The table collects the calculated minimum direct gaps of 12 crystals that contain arsenic, obtained with PBE0 as implemented in PySCF 2.15.1. The calculations were carried out on structures that had already been relaxed with PBE. The mean atomic mass listed in the table is obtained from the formula alone, not from the calculations.

| crystal | structure | mean atomic mass (u) | minimum direct gap (eV) |
|---|---|---|---|
| Al2AsP | P-4m2 | 39.96 | 2.9 |
| Al3Sb2As | P3m1 | 66.56 | 1.7 |
| Ga4As3P | I-42m | 66.83 | 1.8 |
| AlIn2As2P | I-4m2 | 72.91 | 1.7 |
| AlInAs2 | P-4m2 | 72.91 | 1.8 |
| BaLiAs | P-6m2 | 73.06 | 1.9 |
| AlGaSbAs | P3m1 | 73.35 | 1.3 |
| Al2In2Sb2AsP | Pmm2 | 79.13 | 1.4 |
| In2AsP | P-4m2 | 83.88 | 1.1 |
| AlInSbAs | R3m | 84.62 | 1.0 |
| Sn3As4 | P-43m | 93.69 | 1.7 |
| InAs | zinc blende | 94.87 | 0.5 |

Across the table, a higher mean atomic mass mostly coincides with a smaller minimum direct gap. The tendency does not hold for BaLiAs and Al3Sb2As. With a mean atomic mass of 73.06 u, BaLiAs exceeds Al3Sb2As (66.56 u), but its minimum direct gap, 1.9 eV, is larger than that of Al3Sb2As, 1.7 eV. Likewise, the mean atomic mass of Sn3As4 is higher than that of AlGaSbAs (93.69 u compared with 73.35 u), whereas its minimum direct gap is larger (1.7 eV against 1.3 eV). The 6 crystals that contain indium have a mean minimum direct gap of 1.2 eV, compared with 1.9 eV for the remaining crystals. Values of the minimum direct gap range from 0.5 eV for InAs to 2.9 eV for Al2AsP.